This table holds calculated minimum direct gaps for 6 crystals that contain tin. The method is r2SCANh+SOC, and the program is the unnamed code. Structural relaxation used a different method, r2SCAN. The mean atomic mass is not a calculated result. It follows from the formula.

| crystal | structure | mean atomic mass (u) | minimum direct gap (eV) |
|---|---|---|---|
| Cd2GeSnAs4 | I-4 | 89 | 0.357 |
| Zn2GeSnAs4 | I-4 | 78 | 0.826 |
| Cu2HgSnS4 | I-42m | 72 | 0.534 |
| Ba2SnO4 | I4/mmm | 65 | 4.589 |
| Cu2ZnSnS4 | I-42m | 55 | 0.977 |
| TiSnO4 | I-4m2 | 38 | 4.005 |

The minimum direct gap is largest for Ba2SnO4, at 4.589 eV, and smallest for Cd2GeSnAs4, at 0.357 eV. By and large, the crystals with the higher mean atomic mass are those with the smaller minimum direct gap. Against this tendency, the mean atomic mass of Zn2GeSnAs4 exceeds that of Cu2HgSnS4 (78 u against 72 u), while its minimum direct gap is larger: 0.826 eV against 0.534 eV.